## Calculated lattice parameter a and density of crystals with the zinc-blende structure

The table lists the lattice parameter a and density of 10 crystals with the zinc-blende structure, calculated with PBE in VASP 6.6.1. Unlike the other columns, the mean atomic mass follows directly from each formula. PBE tends to overestimate volumes slightly, which makes the calculated densities slightly too low.

```
crystal	a (Å)	mean atomic mass (u)	density (g/cm³)
TaH	4.42	91	13.99
BeMo	5.04	52	5.49
AuAs	5.84	136	9.07
WTe	6.10	156	9.10
FePb	6.17	132	7.43
AuSb	6.21	159	8.83
GaSb	6.22	96	5.29
NaOs	6.54	107	5.05
KC	6.54	26	1.21
PbSe	6.90	143	5.79
```

- A higher density is, as a rule, accompanied by a smaller lattice parameter a.
- The tendency does not hold for AuSb and BeMo. Although the density of AuSb, 8.83 g/cm³, is higher than that of BeMo, 5.49 g/cm³, its lattice parameter a of 6.21 Å is larger than the 5.04 Å of BeMo.
- The density is highest for TaH (13.99 g/cm³) and lowest for KC (1.21 g/cm³).